Calculations with EAM in LAMMPS supplied the bulk modulus, elastic constant C13 and maximum zone-centre phonon frequency without LO shift shown here for 10 crystals of space group P-3m1 that contain nickel.

| crystal | bulk modulus (GPa) | C13 (GPa) | max. phonon at Γ, no LO shift (cm⁻¹) |
|---|---|---|---|
| Fe2Ni9Pt | 181.85 | 103.5 | 317 |
| Co2NiW3 | 189.37 | 102.3 | 245 |
| NiPd | 149.29 | 95.8 | 267 |
| Ni2Pd | 144.45 | 92.1 | 259 |
| Co3Ni2Ag | 141.41 | 88.5 | 302 |
| FeCoNi2 | 162.93 | 87.0 | 310 |
| NiCu2Ag | 115.86 | 83.4 | 263 |
| Fe2Ni3 | 167.57 | 82.4 | 414 |
| Ni3Pd | 139.76 | 78.2 | 302 |
| Fe8CoNi3 | 134.91 | 67.1 | 282 |

At 189.37 GPa, the bulk modulus of Co2NiW3 is the highest listed. NiCu2Ag sits at the other end with 115.86 GPa. Crystals with a higher bulk modulus mostly have a higher elastic constant C13 as well, though not without exceptions. Consider Fe2Ni3 and Ni2Pd. Although the bulk modulus of Fe2Ni3 is higher (167.57 GPa against 144.45 GPa), its elastic constant C13 is lower: 82.4 GPa against 92.1 GPa.